## Density, lattice parameter b and formation energy of crystals of space group Ama2 that contain aluminium

Here we look at 6 crystals of space group Ama2 that contain aluminium. The table shows their density, lattice parameter b and formation energy. We calculated these values with PET-OMat-S, using UPET 0.3.1.

| crystal | density (g/cm³) | b (Å) | formation energy (eV/atom) |
|---|---|---|---|
| Al2GaBN4 | 4.1 | 6.03 | −1.00 |
| Al2Ga2SbAs2P | 4.2 | 8.22 | −0.34 |
| ScAl2InN4 | 4.4 | 6.70 | −1.06 |
| Al2GaInN4 | 5.0 | 6.52 | −0.81 |
| AlGaIn2N4 | 5.9 | 6.77 | −0.42 |
| NbV2Al | 6.1 | 6.99 | −0.12 |

- Let us start with the lattice parameter b. Al2Ga2SbAs2P has the largest lattice parameter b in the table, at 8.22 Å. Al2GaBN4 has the smallest, at 6.03 Å.
- A pattern appears when we sort by lattice parameter b. As the lattice parameter b becomes larger, the formation energy mostly becomes higher. Some crystals may break the pattern.
- Take Al2Ga2SbAs2P and NbV2Al as a counterexample. Their lattice parameter b values are 8.22 Å and 6.99 Å. Their formation energy values are −0.34 eV/atom and −0.12 eV/atom. So Al2Ga2SbAs2P has the larger lattice parameter b, but its formation energy is lower.
- ScAl2InN4 and AlGaIn2N4 make an instructive pair. The lattice parameter b is 6.70 Å for ScAl2InN4 and 6.77 Å for AlGaIn2N4. The formation energy, however, is −1.06 eV/atom for ScAl2InN4 and −0.42 eV/atom for AlGaIn2N4.